Using the unnamed code, the lattice parameter b, density of states near the Fermi level and density of 6 crystals of space group P2_1/m that contain nickel were calculated with PBE. The results are tabulated below.

```
crystal   b (Å)  DOS within 0.2 eV of the Fermi level (states/eV per atom)  density (g/cm³)
Ni2SiGe   3.402                                                        0.3              7.0
NiPdSi2   3.412                                                        0.3              6.7
NiPdSiGe  3.449                                                        0.4              7.6
NiPtSiGe  3.576                                                        0.4             10.1
TiNi      4.018                                                        0.7              6.4
Ni3Te2    3.820                                                        0.9              8.1
```

TiNi shows the largest lattice parameter b of the table and Ni2SiGe the smallest. Crystals with a larger lattice parameter b mostly have a higher density of states near the Fermi level as well. One exception is given by TiNi and Ni3Te2, with values of lattice parameter b of 4.018 Å and 3.820 Å and values of density of states near the Fermi level of 0.7 states/eV per atom and 0.9 states/eV per atom. Here the crystal with the larger lattice parameter b, TiNi, has the lower density of states near the Fermi level. The mean lattice parameter b is 3.476 Å for the 3 crystals that contain germanium and 3.750 Å for all others.